The table lists the density and volume per atom of 14 elemental crystals. All values were calculated with RPBE in the unnamed code.

| crystal | density (g/cm³) | volume per atom (Å³) |
|---|---|---|
| La (hcp) | 5.8 | 39.9 |
| Sb (diamond) | 4.6 | 44.3 |
| Na (hcp) | 1.0 | 39.5 |
| V (Fddd) | 6.0 | 14.0 |
| Ni (P6/mmm) | 8.6 | 11.4 |
| Rh (P6/mmm) | 11.6 | 14.8 |
| Sc (bcc) | 2.9 | 25.9 |
| Pd (diamond) | 6.9 | 25.6 |
| Rh (bcc) | 11.6 | 14.8 |
| Cu (bcc) | 8.5 | 12.4 |
| Sc (hcp) | 2.9 | 25.6 |
| Ga (P6/mmm) | 5.8 | 20.1 |
| Ag (P6/mmm) | 9.4 | 19.1 |
| Sn (I4_1/amd) | 6.7 | 29.3 |

The range of volume per atom runs from 11.4 Å³ for Ni up to 44.3 Å³ for Sb. The volume per atom mostly goes down as the density goes up. La and Sc (bcc) are an exception. La has a higher density than Sc (bcc) (5.8 g/cm³ and 2.9 g/cm³), but a larger volume per atom (39.9 Å³ and 25.9 Å³). Why is La denser than Sc (bcc) when its atoms take up more room? Its mean atomic mass is 138.9 u, against 45.0 u for Sc (bcc), and that outweighs the larger volume per atom.